## A survey of density and mean nearest-neighbour distance in crystals of three elements

The table summarizes r2SCAN results from the unnamed code for the density and mean nearest-neighbour distance of 11 crystals of three elements. The mean atomic mass in the table requires no calculation, since it follows from the formula.

| crystal | structure | density (g/cm³) | mean atomic mass (u) | mean nearest-neighbour distance (Å) |
|---|---|---|---|---|
| NaMgP | P6_3mc | 1.75 | 26.1 | 2.6479 |
| Na3ScAs2 | Cmmm | 2.45 | 44.0 | 2.7804 |
| Zr2Se3S | P2_1 | 5.48 | 75.2 | 2.6578 |
| Zn2Cd3Te5 | R3m | 5.65 | 110.6 | 2.7345 |
| SrZn3Ga | I4mm | 5.85 | 70.7 | 2.7210 |
| CsCd4As3 | R-3m | 5.91 | 100.9 | 2.8128 |
| YGa3N4 | Pm-3m | 6.62 | 44.3 | 2.2314 |
| Pb2TeS | Pmmm | 7.74 | 143.5 | 3.0566 |
| ZrTa3Si4 | Pmmm | 9.54 | 93.3 | 2.6208 |
| HfInCu2 | Heusler | 10.91 | 105.1 | 2.7492 |
| TaNb2W | Heusler | 13.18 | 137.7 | 2.8246 |

Of all entries, Pb2TeS shows the largest mean nearest-neighbour distance, 3.0566 Å, and YGa3N4 the smallest, 2.2314 Å. Looking down the table, the crystals with a larger mean nearest-neighbour distance mostly show a higher mean atomic mass as well. Still, there are departures from the trend, such as Na3ScAs2 and ZrTa3Si4. Here Na3ScAs2 has the larger mean nearest-neighbour distance, at 2.7804 Å against 2.6208 Å, while its mean atomic mass is lower, at 44.0 u against 93.3 u. A close match in mean nearest-neighbour distance does not guarantee a similar mean atomic mass. For NaMgP and Zr2Se3S, the mean nearest-neighbour distance is 2.6479 Å and 2.6578 Å, while the mean atomic mass is 26.1 u and 75.2 u.